**The density of states near the Fermi level and surface energy of films that contain nickel from calculation**

Each of the 11 films that contain nickel in the table has been treated with PBEsol in Quantum ESPRESSO, and the density of states near the Fermi level and surface energy given there are the results of these calculations.

| crystal | crystal structure | film | DOS within 0.2 eV of the Fermi level (states/eV per atom) | surface energy (J/m²) |
|---|---|---|---|---|
| NiCuSb2(10-10) | P-3m1 | 3.5 Å | 0.5 | 0.71 |
| Ni3Sn2Sb2(001) | C2/m | 15.4 Å | 0.5 | 0.87 |
| Al3Ni(010) | C2/m | 8.3 Å | 0.4 | 1.30 |
| NiSi2(110) | fluorite | 15.2 Å | 0.3 | 1.31 |
| HfNiGe2(100) | Pmn2_1 | 3.9 Å | 0.5 | 1.35 |
| NiPtSiGe(100) | Pmn2_1 | 3.5 Å | 0.6 | 1.37 |
| Y2AlNi2(100) | Immm | 6.2 Å | 0.8 | 1.53 |
| ZrNiSi2(100) | Pmn2_1 | 9.6 Å | 0.4 | 1.58 |
| Ni3Ru(100) | Pmmn | 4.1 Å | 1.8 | 2.32 |
| FeNi(11-20) | WC type | 7.4 Å | 1.0 | 2.64 |
| TaNi2(001) | I4/mmm | 3.9 Å | 1.3 | 2.77 |

At the upper end of the density of states near the Fermi level values stands Ni3Ru(100) with 1.8 states/eV per atom. The lower end is held by NiSi2(110), with 0.3 states/eV per atom. A higher surface energy generally goes along with a higher density of states near the Fermi level in this table. A comparison of NiSi2(110) with NiCuSb2(10-10) runs the other way. With 1.31 J/m² against 0.71 J/m², the surface energy of NiSi2(110) is higher, while its density of states near the Fermi level, 0.3 states/eV per atom against 0.5 states/eV per atom, is lower. Another departure concerns ZrNiSi2(100), whose surface energy of 1.58 J/m² is higher than the 0.87 J/m² of Ni3Sn2Sb2(001). Even so, the density of states near the Fermi level of ZrNiSi2(100) (0.4 states/eV per atom) is lower than that of Ni3Sn2Sb2(001) (0.5 states/eV per atom). Splitting the table, one finds a mean density of states near the Fermi level of 0.4 states/eV per atom among the 3 crystals that contain silicon and of 0.8 states/eV per atom among the others.